**Calculated values of defect formation energy, maximum shift of a host atom, outward shift of the neighbours and density of states near the Fermi level for point defects in crystals that contain aluminium**

Calculations with PBEsol, carried out in VASP, gave the defect formation energy, maximum shift of a host atom, outward shift of the neighbours and density of states near the Fermi level of 10 point defects in crystals that contain aluminium shown in the table.

```
crystal   crystal structure                                                                        defect  defect formation energy (eV)  max. shift of a host atom (Å)  mean outward shift of neighbours (Å)  DOS within 0.4 eV of the Fermi level (states/eV per atom)
TiNbAlC               P-3m1                                                  Nb vacancy, cell of 31 atoms                         4.470                           0.05                                  0.01                                                      0.426
Al6CoRu3               P3m1                                    Al vacancy (site 2 of 6), cell of 29 atoms                         3.465                           0.21                                 −0.05                                                      0.653
AlInCuO4                R3m                           O vacancy (next to 1 Cu and 3 In), cell of 27 atoms                         3.440                           0.63                                 −0.23                                                      0.311
AlRe2                I4/mmm                                                  Al vacancy, cell of 26 atoms                         3.268                           0.07                                 −0.01                                                      0.470
NbAl2Ru3               Cmmm                                           Ru-on-Nb antisite, cell of 24 atoms                         2.276                           0.07                                  0.00                                                      0.582
AlRu                   R-3m  Ru-on-Al antisite, −1.5% biaxial strain in the (111) plane, cell of 32 atoms                         1.176                           0.03                                  0.00                                                      0.794
Al2CoRu              P4/mmm                                           Al-on-Co antisite, cell of 32 atoms                         1.026                           0.13                                  0.11                                                      0.534
Al6Cu2Ru              P-3m1                                                  Cu vacancy, cell of 35 atoms                         0.957                           0.68                                 −0.06                                                      0.362
AlCo                   R-3m                                           Co-on-Al antisite, cell of 32 atoms                         0.077                           0.08                                 −0.05                                                      0.980
Al5Ni3               P4/mmm                                    Ni vacancy (site 3 of 3), cell of 31 atoms                        −0.124                           0.22                                 −0.03                                                      0.316
```

When the crystals were compared pairwise, the one with the larger outward shift of the neighbours usually had the smaller maximum shift of a host atom. An exception was the Al-on-Co antisite in Al2CoRu, whose outward shift of the neighbours of 0.11 Å exceeded the −0.01 Å of the Al vacancy in AlRe2, while its maximum shift of a host atom of 0.13 Å was larger than the 0.07 Å of the Al vacancy in AlRe2. The maximum shift of a host atom ranged from 0.03 Å for the Ru-on-Al antisite in AlRu to 0.68 Å for the Cu vacancy in Al6Cu2Ru.

Defect energies were calculated for neutral defects, with atoms exchanged with the pure elements.